The entries in the table are the Fermi velocity, density and lattice parameter a of 8 crystals with the Heusler structure that contain molybdenum, computed with PBE in GPAW.

| crystal | mean Fermi velocity (×10⁵ m/s) | density (g/cm³) | a (Å) |
|---|---|---|---|
| TaNbMo2 | 7.57 | 11.5 | 6.4565 |
| NbWMo2 | 6.87 | 11.9 | 6.3903 |
| Ti2AlMo | 3.09 | 5.7 | 6.3539 |
| Ta2CoMo | 3.48 | 13.6 | 6.3129 |
| Ti2PtMo | 3.41 | 10.3 | 6.2880 |
| V2WMo | 5.87 | 10.9 | 6.1577 |
| AlCo2Mo | 2.49 | 7.8 | 5.8946 |
| AlFe2Mo | 1.79 | 7.8 | 5.8540 |

- The highest density in the table belongs to Ta2CoMo (13.6 g/cm³), the lowest to Ti2AlMo (5.7 g/cm³).
- There is a general tendency in the table for the Fermi velocity to be higher when the density is higher.
- The trend does not hold for Ta2CoMo and TaNbMo2. With 13.6 g/cm³, Ta2CoMo has the higher density (against 11.5 g/cm³ for TaNbMo2), but its Fermi velocity is lower: 3.48 ×10⁵ m/s against 7.57 ×10⁵ m/s.
- Among the entries, 3 crystals contain aluminium. Their density averages 7.1 g/cm³, while the others average 11.6 g/cm³.